### Computed lattice parameter c, volume per atom and band gap for a set of crystals of space group R3m that contain phosphorus

The table lists the lattice parameter c, volume per atom and band gap of 6 crystals of space group R3m that contain phosphorus, which I calculated with r2SCAN in the unnamed plane-wave code.

```
crystal     c (Å)  volume per atom (Å³)  band gap (eV)
B4AsP3      31.87                 12.16            1.2
Ga4AsP3     38.14                 20.85            1.7
Al4AsP3     38.30                 21.11            1.7
Ga2In2AsP3  39.82                 23.61            0.9
In4AsP3     41.28                 26.42            0.7
Ga4InP5     48.15                 21.32            1.5
```

Broadly, the lattice parameter c rises with the volume per atom across the table, though not in every case. Ga2In2AsP3 and Ga4InP5 go against this. Ga2In2AsP3 has the larger volume per atom of the two (23.61 Å³ against 21.32 Å³), but its lattice parameter c of 39.82 Å is smaller than the 48.15 Å of Ga4InP5. With a volume per atom of 21.11 Å³ for Al4AsP3 and 21.32 Å³ for Ga4InP5, the two are close, yet the lattice parameter c differs clearly: 38.30 Å against 48.15 Å.